# Calculated lattice parameter c and formation energy for crystals of space group Pmmn that contain nitrogen

This table collects 11 crystals of space group Pmmn that contain nitrogen. Their lattice parameter c and formation energy were calculated with UPET at the PET-MAD-S 1.6 level.

```
crystal    c (Å)  formation energy (eV/atom)
Ti2CN       6.10                     -1.5674
ScGaN2      6.07                     -1.1980
ScAlN2      6.00                     -1.7823
ScTiN2      6.19                     -2.1153
Sc4AlInN6   6.31                     -1.6489
YScN2       6.66                     -2.0557
Ti2NbN3     9.21                     -1.7152
ScInN2      6.43                     -1.0708
Nb2CN       6.37                     -0.9429
TaNbN2      6.39                     -1.1154
Hf2CN       6.52                     -1.5971
```

If you compare lattice parameter c with formation energy row by row, no consistent trend shows up. Of all entries, ScAlN2 has the smallest lattice parameter c and Ti2NbN3 the largest, at 6.00 Å and 9.21 Å respectively.